Data set on crystals of space group P-4m2 that contain sulfur: lattice parameter a, band gap and density

This section reports the lattice parameter a, band gap and density of 6 crystals of space group P-4m2 that contain sulfur. The values were calculated with GPAW, using RPBE. RPBE usually gives volumes slightly larger than measured, and therefore densities slightly too low.

```
crystal  a (Å)  band gap (eV)  density (g/cm³)
MnHgS2   4.160            0.0              5.2
CdHgS2   4.276            0.4              5.7
HgPbS2   4.528            0.6              6.0
MgHgS2   4.201            1.2              4.6
CdZnS2   4.047            1.4              4.2
ZnBeS2   3.667            3.2              3.2
```

In general, the lattice parameter a is larger where the density is higher. Compare MnHgS2 and MgHgS2: the density is higher for MnHgS2 (5.2 g/cm³ against 4.6 g/cm³), whereas the lattice parameter a of MnHgS2 is smaller (4.160 Å against 4.201 Å). This does not follow the tendency.